Distance to the site's neighbours and substitution energy of bismuth-doped crystals: calculated values

Calculated values of the distance to the site's neighbours and substitution energy are reported here for 11 bismuth-doped crystals. All calculations were carried out in VASP at the PBE level.

| crystal | crystal structure | defect | mean distance to neighbours (Å) | substitution energy (eV) |
|---|---|---|---|---|
| InSbTe3 | – | Bi-doped, sheet, cell of 20 atoms | 3.188 | 1.0 |
| Hf3TeS5 | – | Bi-doped, sheet, cell of 36 atoms | 3.095 | 2.2 |
| SiGeSn | P3m1 | Bi-doped, cell of 24 atoms | 2.851 | 1.0 |
| Sn3Se4S2 | – | Bi-doped, sheet, cell of 27 atoms | 2.814 | 1.0 |
| Si5Sn | P2/m | Bi-doped, cell of 24 atoms | 2.737 | 0.9 |
| Si3Ge5 | P-43m | Bi-doped, cell of 32 atoms | 2.731 | 1.4 |
| Ga3AlAs4 | Amm2 | Bi-doped, cell of 32 atoms | 2.682 | 1.1 |
| Mg2SiSnN4 | I-4 | Bi-doped, cell of 32 atoms | 2.385 | 5.2 |
| MgZnO2 | P4/mmm | Bi-doped, +3% biaxial strain in the (001) plane, cell of 32 atoms | 2.336 | 3.9 |
| HfSnO4 | Cmmm | Bi-doped, +1.6% biaxial strain in the (100) plane, cell of 24 atoms | 2.243 | 2.3 |
| GePbO4 | Cmmm | Bi-doped, cell of 24 atoms | 2.192 | -0.3 |

The substitution energy ranges from -0.3 eV for Bi-doped GePbO4 to 5.2 eV for Bi-doped Mg2SiSnN4. The values show no evident connection between the distance to the site's neighbours and the substitution energy. The mean substitution energy is 0.7 eV for the 3 crystals that contain germanium and 2.2 eV for all others.